Table of lattice parameter c, volume per atom and formation energy for crystals of space group I4mm that contain nitrogen

I calculated the lattice parameter c, volume per atom and formation energy of 10 crystals of space group I4mm that contain nitrogen with PBEsol, using GPAW 26.7.0, and collected the results in the table below. Not every crystal here is known to be makeable. The calculations do not settle this, and some of the structures exist only on paper.

| crystal | c (Å) | volume per atom (Å³) | formation energy (eV/atom) |
|---|---|---|---|
| YScInN3 | 13.988 | 12.7 | -1.20 |
| ZrHf2CN2 | 13.734 | 11.8 | -1.65 |
| Hf2NbCN2 | 13.534 | 11.4 | -1.41 |
| ZrHfNbN3 | 13.480 | 11.2 | -1.69 |
| Hf2VCN2 | 13.262 | 10.9 | -1.29 |
| TaNb2CN2 | 13.248 | 10.7 | -1.00 |
| HfTiNbN3 | 13.177 | 10.5 | -1.66 |
| ZrTi2CN2 | 13.202 | 10.5 | -1.58 |
| TiTaNbN3 | 12.959 | 10.1 | -1.40 |
| Ti2NbCN2 | 12.932 | 9.9 | -1.40 |

The volume per atom ranges from 9.9 Å³ for Ti2NbCN2 up to 12.7 Å³ for YScInN3. On the whole, a larger volume per atom goes with a larger lattice parameter c in this table. The 4 crystals that contain titanium have a mean volume per atom of 10.2 Å³, the others one of 11.4 Å³.